For 11 crystals of space group P3m1 that contain silicon I computed the lattice parameter a and density with WC in Quantum ESPRESSO 7.5. The table gives the results. The mean atomic mass is not a calculated result but follows from the formula.

```
crystal    a (Å)  density (g/cm³)  mean atomic mass (u)
ZnSiN2    3.0470              4.8                    30
Si5Ge     3.8732              2.9                    36
Si3Ge     3.8743              3.2                    39
Si5Sn     3.9747              3.2                    43
SiGe      3.9116              3.9                    50
Si3Sn     4.0262              3.6                    51
Si3Ge2Sn  4.0256              4.2                    58
NbWSiC    2.9817             10.0                    79
WMoSiC    2.9716             10.7                    80
ZrWSi     3.3308              9.4                   101
TaWSiC    2.9809             12.9                   101
```

Si3Sn has the largest lattice parameter a in the table (4.0262 Å), and WMoSiC has the smallest lattice parameter a (2.9716 Å). Crystals with a higher density mostly have a smaller lattice parameter a. Compared with Si5Ge, Si3Ge2Sn has a higher density (4.2 g/cm³ against 2.9 g/cm³) and still a lattice parameter a that is larger (4.0256 Å against 3.8732 Å). Averaged over the 3 crystals that contain carbon, the lattice parameter a is 2.9781 Å, against 3.7579 Å for the rest.